### Crystals of space group P4/mmm: elastic constant C33, mean nearest-neighbour distance, minimum optical phonon frequency and bulk modulus

None of the numbers in this table were measured. They are the elastic constant C33, mean nearest-neighbour distance, minimum optical phonon frequency and bulk modulus of 13 crystals of space group P4/mmm, computed with MACE-MPA-0 in MACE.

```
crystal    C33 (GPa)  mean nearest-neighbour distance (Å)  min. optical phonon at Γ (cm⁻¹)  bulk modulus (GPa)
CoMoSi4        484.9                                 2.36                              137                 237
GaCo4Ni3       227.9                                 2.49                              124                 189
Ti2CoMo        240.9                                 2.65                              116                 160
MgTiCo6C2      344.6                                 2.02                              101                 193
Ca3GaN3        114.7                                 2.11                               90                  73
Ni2Si5         285.1                                 2.37                               38                 128
GaAuTeSe       108.6                                 2.85                              -52                  66
ZrHfMo2N4      508.5                                 2.20                              -80                 279
CaEuTi2O6      325.3                                 2.12                             -101                 180
HfTaSiC        330.6                                 2.44                             -110                 187
Ta3NbO8        489.7                                 2.14                             -170                 301
SrRuSO2         77.8                                 2.27                             -180                  94
Ba2LuTaO6      243.3                                 2.22                             -189                 138
```

Knowing the minimum optical phonon frequency of a crystal here tells us little about its mean nearest-neighbour distance. No crystal here exceeds CoMoSi4 in minimum optical phonon frequency, which reaches 137 cm⁻¹, and none falls below Ba2LuTaO6, at -189 cm⁻¹. If we separate the 4 crystals that contain cobalt from the rest, the mean minimum optical phonon frequency comes to 120 cm⁻¹ for that group and -84 cm⁻¹ for the others. In the table of phonon frequencies, a negative number marks an imaginary frequency. Such a value means that the structure is not stable in the form shown. Whether every crystal listed here can actually be made is a question these calculations do not answer, and some of them have so far existed only in theory.